Computed distance to the site's neighbours and maximum gap near the Fermi level for point defects in crystals that contain silicon

Listed here are 12 point defects in crystals that contain silicon with their distance to the site's neighbours and maximum gap near the Fermi level, calculated with PBEsol in VASP 6.6.1.

```json
[
  {"crystal": "SiGe", "crystal structure": "zinc blende", "defect": "Bi-doped, cell of 32 atoms", "mean distance to neighbours (Å)": 2.7005, "max. gap near the Fermi level (eV)": 0.304},
  {"crystal": "Si7Ge", "crystal structure": "Pmm2", "defect": "Sn-doped, cell of 32 atoms", "mean distance to neighbours (Å)": 2.5379, "max. gap near the Fermi level (eV)": 0.336},
  {"crystal": "BaSi2", "crystal structure": "Pnma", "defect": "Pd-doped, cell of 24 atoms", "mean distance to neighbours (Å)": 2.5287, "max. gap near the Fermi level (eV)": 0.342},
  {"crystal": "Sc2Si2O7", "crystal structure": "C2/m", "defect": "La-doped, cell of 33 atoms", "mean distance to neighbours (Å)": 2.4384, "max. gap near the Fermi level (eV)": 4.555},
  {"crystal": "Si", "crystal structure": "I4_1/amd", "defect": "As-doped, −0.8% biaxial strain in the (001) plane, cell of 32 atoms", "mean distance to neighbours (Å)": 2.4161, "max. gap near the Fermi level (eV)": 0.319},
  {"crystal": "NiSi3P4", "crystal structure": "I-42m", "defect": "Au-doped, cell of 32 atoms", "mean distance to neighbours (Å)": 2.3551, "max. gap near the Fermi level (eV)": 0.294},
  {"crystal": "Si5GeN8", "crystal structure": "I-4", "defect": "6.25% S", "mean distance to neighbours (Å)": 2.1992, "max. gap near the Fermi level (eV)": 1.572},
  {"crystal": "Si5PbN8", "crystal structure": "R-3m", "defect": "O-doped, cell of 28 atoms", "mean distance to neighbours (Å)": 2.1512, "max. gap near the Fermi level (eV)": 0.485},
  {"crystal": "SiGe3O8", "crystal structure": "Pmmm", "defect": "Sb-doped, cell of 48 atoms", "mean distance to neighbours (Å)": 1.9813, "max. gap near the Fermi level (eV)": 1.645},
  {"crystal": "Si3N4", "crystal structure": "P6_3/m", "defect": "3.12% O", "mean distance to neighbours (Å)": 1.8043, "max. gap near the Fermi level (eV)": 4.068},
  {"crystal": "BaSi6N8", "crystal structure": "Imm2", "defect": "12.5% C", "mean distance to neighbours (Å)": 1.7791, "max. gap near the Fermi level (eV)": 1.998},
  {"crystal": "SiCO4", "crystal structure": "C222_1", "defect": "Al-doped, cell of 24 atoms", "mean distance to neighbours (Å)": 1.7330, "max. gap near the Fermi level (eV)": 6.202}
]
```

Where the maximum gap near the Fermi level is larger, the distance to the site's neighbours is usually smaller. La-doped Sc2Si2O7 and O-doped Si5PbN8 go against this tendency. The maximum gap near the Fermi level of La-doped Sc2Si2O7 is larger (4.555 eV against 0.485 eV), yet its distance to the site's neighbours is larger (2.4384 Å against 2.1512 Å). Al-doped SiCO4 has the largest maximum gap near the Fermi level, at 6.202 eV, and Au-doped NiSi3P4 the smallest, at 0.294 eV. For the 3 crystals that contain oxygen, the mean maximum gap near the Fermi level is 4.134 eV, against 1.080 eV for the rest.